Calculated maximum atomic spin moment, maximum gap near the Fermi level and substitution energy for point defects in crystals that contain niobium

Using VASP with PBEsol, the maximum atomic spin moment, maximum gap near the Fermi level and substitution energy were calculated for 6 point defects in crystals that contain niobium. The table below shows what came out.

| crystal | crystal structure | defect | max. spin moment of an atom (μB) | max. gap near the Fermi level (eV) | substitution energy (eV) |
|---|---|---|---|---|---|
| LaYNb2O8 | C2 | Mo-doped, cell of 24 atoms | 0.734 | 2.579 | 3.3 |
| YNbO4 | P2/c | W-doped, cell of 24 atoms | 0.625 | 3.050 | 3.1 |
| Y2TaNbO8 | C2 | N-doped, cell of 24 atoms | 0.474 | 2.430 | 5.4 |
| LiNbO3 | R3c | Pt-doped, cell of 40 atoms | 0.350 | 1.700 | 9.1 |
| Ba2ScNbO6 | Fm-3m | Sr-doped, cell of 40 atoms | 0.135 | 2.611 | 5.8 |
| Li2NbAsO6 | R3 | Hf-doped, cell of 40 atoms | 0.092 | 2.882 | 0.5 |

As a rule, crystals with a larger maximum gap near the Fermi level have a lower substitution energy, though the rule does not hold in every case. W-doped YNbO4 does not follow this pattern. Its maximum gap near the Fermi level of 3.050 eV is larger than the 2.882 eV of Hf-doped Li2NbAsO6, yet its substitution energy, 3.1 eV, is higher than that of Hf-doped Li2NbAsO6 (0.5 eV). The crystal with the largest maximum gap near the Fermi level is W-doped YNbO4 (3.050 eV), and the one with the smallest maximum gap near the Fermi level is Pt-doped LiNbO3 (1.700 eV).

We treat the defects as neutral, and we give their energies for an exchange of atoms with the pure elements.